Calculated minimum optical phonon frequency and formation energy of crystals that contain cadmium

The table below gives the minimum optical phonon frequency and formation energy for 10 crystals that contain cadmium. All values were obtained from SevenNet-0 calculations carried out in SevenNet.

```
crystal       structure  min. optical phonon at Γ (cm⁻¹)  formation energy (eV/atom)
TaCd3        Cu3Au type                               91                        0.29
TiCd2          P6_3/mmc                               14                        0.15
ScCd2Ru         Heusler                               42                       −0.07
Li6Tl5Cd           P3m1                               18                       −0.21
CdSn4Te4S           R3m                              −75                       −0.33
MgZn5Cd2Te8        P3m1                               14                       −0.53
Mg2ZnCd3S6         P2/m                              −80                       −0.78
Sr2CdPdO4        P4/mmm                              −93                       −1.57
Al2Cd3O6            R3m                               29                       −1.74
Al2Cd3SiO8           Cm                             −261                       −1.95
```

Of all entries, the formation energy is highest for TaCd3, at 0.29 eV/atom, and lowest for Al2Cd3SiO8, at −1.95 eV/atom. For the majority of entries, a crystal whose formation energy is higher than that of another also has a higher minimum optical phonon frequency. This trend is not without exceptions. CdSn4Te4S has a higher formation energy than Al2Cd3O6 (−0.33 eV/atom against −1.74 eV/atom), yet its minimum optical phonon frequency is lower (−75 cm⁻¹ against 29 cm⁻¹). A mean formation energy of −1.75 eV/atom is found for the 3 crystals that contain oxygen, and one of −0.21 eV/atom for all others. In the table of phonon frequencies, negative entries denote imaginary frequencies, which indicate that the structure is not stable in this form.